This table holds calculated band gap and volume per atom for 10 crystals that contain germanium. The calculations were done in VASP at the PBE+SOC level.

| crystal | band gap (eV) | volume per atom (Å³) |
|---|---|---|
| SiGe (NiAs type) | 0.0 | 18.422 |
| SiGe4Sn3 (P3m1) | 0.0 | 28.008 |
| Na2CdGe (F-43m) | 0.0 | 22.205 |
| WMoSiGe (P3m1) | 0.0 | 15.504 |
| GeTe (rock salt) | 0.2 | 27.250 |
| SiGe (Amm2) | 0.3 | 22.116 |
| SiGe (wurtzite) | 0.3 | 22.104 |
| SiGe (Imm2) | 0.4 | 22.120 |
| SiGe (Pmm2) | 0.5 | 22.122 |
| SiGe (zinc blende) | 0.6 | 22.116 |

The volume per atom does not follow the band gap in any clear way here. The volume per atom ranges from 15.504 Å³ for WMoSiGe to 28.008 Å³ for SiGe4Sn3.